Below are calculated values of band gap and elastic constant C44 for 17 crystals of space group R3m that contain sulfur. The calculations used PBEsol in the unnamed code. The mean atomic mass is given for reference. It follows from the formula alone.

```
crystal        band gap (eV)  mean atomic mass (u)  C44 (GPa)
Ga4CdBi4S              0.000                 125.9         18
Zn5Hg2Te6S             0.000                 109.0         18
Cd3HgSe3S              0.180                 100.8         13
Cd5TeSeS3              0.000                  86.5         13
CdSnSeS                0.000                  85.5         28
ZnCd3SeS3              1.007                  72.2         17
Zn2CdHgS4              0.599                  71.5         20
PtSn3SeS7              0.701                  71.2         27
VWCS                   0.000                  69.7         69
AlGa3Cd4As4S4          0.694                  69.6         25
Zn5TeSeS3              0.216                  63.0         25
Zn4CdSe2S3             1.258                  62.8         23
Zn4CdS5                1.531                  53.4         25
ZnAlAsS                1.183                  49.8         32
Zn3BeSeS3              2.354                  47.5         34
NbVCS                  0.000                  47.0         98
Be4CdSe2S3             2.094                  40.3         36
```

A higher mean atomic mass usually goes with a lower elastic constant C44 here. This is a tendency, not a strict rule. Compare CdSnSeS with Zn4CdSe2S3. The mean atomic mass of CdSnSeS is higher, at 85.5 u versus 62.8 u. Its elastic constant C44, at 28 GPa versus 23 GPa, is higher all the same. The mean elastic constant C44 is 22 GPa for the 10 crystals that contain cadmium. It is 43 GPa for the remaining ones.

As a rule, PBEsol underestimates band gaps compared with measurement.